This table gives the surface energy, density of states near the Fermi level and work function for 9 films with (010) faces that contain platinum. The values come from calculations with PBE, done in VASP 6.6.1.

| crystal | crystal structure | film | surface energy (J/m²) | DOS within 0.2 eV of the Fermi level (states/eV per atom) | work function (eV) |
|---|---|---|---|---|---|
| NiPtRu2(010) | C2/m | 4.0 Å | 2.419 | 2.2 | 4.77 |
| CoNiPt(010) | Imm2 | 7.3 Å | 2.179 | 1.4 | 4.88 |
| Fe2CoPt(010) | Immm | 8.5 Å | 1.901 | 1.0 | 5.03 |
| PtIrGe2(010) | Pmc2_1 | 18.8 Å | 1.597 | 0.2 | 4.74 |
| TiPtSiGe(010) | Pmc2_1 | 6.5 Å | 1.322 | 0.6 | 4.76 |
| TiPtGe2(010) | Pmc2_1 | 19.4 Å | 1.246 | 0.7 | 4.81 |
| ZrPtGe2(010) | Pmn2_1 | 12.5 Å | 1.086 | 0.5 | 3.78 |
| PtGe2(010) | Pnnm | 6.3 Å | 0.955 | 0.5 | 4.57 |
| ZnGa8Pt(010) | C222 | 11.5 Å | 0.586 | 0.4 | 4.02 |

Of all crystals in the table, NiPtRu2(010) has the highest density of states near the Fermi level, at 2.2 states/eV per atom. The lowest density of states near the Fermi level belongs to PtIrGe2(010), at 0.2 states/eV per atom. In most cases, a higher density of states near the Fermi level goes with a larger work function. The tendency fails for ZrPtGe2(010) and PtIrGe2(010). Of the two, ZrPtGe2(010) has the higher density of states near the Fermi level, with 0.5 states/eV per atom against 0.2 states/eV per atom. But the work function of ZrPtGe2(010) is smaller: 3.78 eV against 4.74 eV. The tendency also fails for NiPtRu2(010) and Fe2CoPt(010). Of the two, NiPtRu2(010) has the higher density of states near the Fermi level, 2.2 states/eV per atom against 1.0 states/eV per atom. Even so, its work function of 4.77 eV is smaller than the value of 5.03 eV for Fe2CoPt(010). Among the crystals, 5 contain germanium. Their mean density of states near the Fermi level is 0.5 states/eV per atom, against 1.2 states/eV per atom for the rest.